Crystals of space group Cmmm that contain oxygen compared by lattice parameter b and shear modulus

This table gives lattice parameter b and shear modulus for 18 crystals of space group Cmmm that contain oxygen. None of these values are measured. They come from PBEsol calculations carried out in Quantum ESPRESSO 7.5.

```
crystal,b (Å),shear modulus (GPa)
HfSiO4,6.516,135.49
TiSiO4,6.295,149.50
YNbO4,7.091,77.11
GePbO4,6.747,54.97
ScTaO4,6.843,96.04
ZrGe2SnO8,6.612,105.30
ScAsO4,6.751,104.00
ScNbO4,6.830,92.65
NbRuO4,6.598,78.73
SiGeO4,6.134,166.14
HfGe2SnO8,6.586,109.67
ScPO4,6.583,127.03
TiIrO4,6.449,99.06
TiGe2SnO8,6.482,113.61
Si2GeSnO8,6.301,144.30
TiGeO4,6.431,121.62
SnSiO4,6.435,128.55
SiGeSn2O8,6.490,116.50
```

The shear modulus and the lattice parameter b tend to move in opposite directions here: a higher shear modulus usually comes with a smaller lattice parameter b. ScPO4 and TiIrO4 go against this trend. ScPO4 has the higher shear modulus of the two (127.03 GPa against 99.06 GPa), yet its lattice parameter b (6.583 Å) is larger than that of TiIrO4 (6.449 Å). HfSiO4 and TiGeO4 do not follow the tendency either. Although the shear modulus of HfSiO4 is higher (135.49 GPa versus 121.62 GPa), HfSiO4 has a lattice parameter b that is larger than that of TiGeO4, 6.516 Å versus 6.431 Å. Of the crystals in the table, 6 contain silicon. Their mean shear modulus is 140.08 GPa, while the others average 98.32 GPa.